**Fermi velocity and volume per atom of crystals that contain copper**

We begin with a table of 10 crystals that contain copper and their Fermi velocity and volume per atom. The values come from calculations with optB88-vdW, carried out in VASP 6.6.1. The mean atomic mass follows from the formula alone, so it is not among the calculated results.

```
crystal    structure  mean atomic mass (u)  mean Fermi velocity (×10⁵ m/s)  volume per atom (Å³)
NiCu2         I4/mmm                  61.9                            4.46                11.481
AlNiCu2      Heusler                  53.2                            7.99                12.092
Cu2Pd         I4/mmm                  77.8                            8.74                13.084
Cu2Pt         I4/mmm                 107.4                            7.87                13.227
Al2CuRh      Heusler                  55.1                            8.50                13.500
CuAgRu          P3m1                  90.8                            3.84                14.504
AlCuAgIr        P3m1                  97.7                            6.61                14.817
Al3Cu           C2/m                  36.1                           11.34                15.230
Al2CuAu         P3m1                  78.6                            8.66                15.841
Sc3Cu     Cu3Au type                  49.6                            1.37                19.965
```

Of all the crystals listed, Al3Cu has the highest Fermi velocity, at 11.34 ×10⁵ m/s. The lowest Fermi velocity belongs to Sc3Cu, at 1.37 ×10⁵ m/s. For these crystals the mean atomic mass does not follow the Fermi velocity in any clear way.